# On the band gap, volume per atom, density of states near the Fermi level and Fermi velocity of crystals that contain gallium

For 9 crystals that contain gallium I calculated the band gap, volume per atom, density of states near the Fermi level and Fermi velocity with PW91, using VASP 6.6.1, and the following table sets out the results.

```
crystal  structure  band gap (eV)  volume per atom (Å³)  DOS within 0.2 eV of the Fermi level (states/eV per atom)  mean Fermi velocity (×10⁵ m/s)
GaAs     NiAs type            0.0                19.888                                                      0.449                           8.488
GaAs     rock salt            0.0                19.686                                                      0.581                           9.274
Ga3W        I4/mmm            0.0                15.612                                                      0.746                           3.434
LiGa2Pt    Heusler            0.0                14.829                                                      0.231                          10.712
LiGa2Rh    Heusler            0.0                14.096                                                      0.420                           7.725
LiGa2Ru    Heusler            0.0                13.997                                                      0.428                           7.021
GaNi     CsCl type            0.0                12.444                                                      0.447                           6.847
GaCo     CsCl type            0.0                11.980                                                      0.628                           2.520
GaFe3        Fm-3m            0.0                11.865                                                      0.882                           2.466
```

- Where the Fermi velocity is higher, the volume per atom is mostly larger as well.
- I would point to LiGa2Pt and GaAs (NiAs type) as a case that goes against this. Although LiGa2Pt has the higher Fermi velocity (10.712 ×10⁵ m/s, compared with 8.488 ×10⁵ m/s), its volume per atom (14.829 Å³) is smaller than that of GaAs (NiAs type) (19.888 Å³).
- At one end of the range in volume per atom stands GaAs (NiAs type) with 19.888 Å³, at the other GaFe3 with 11.865 Å³.

As a rule, the band gaps I get from PW91 are smaller than those measured.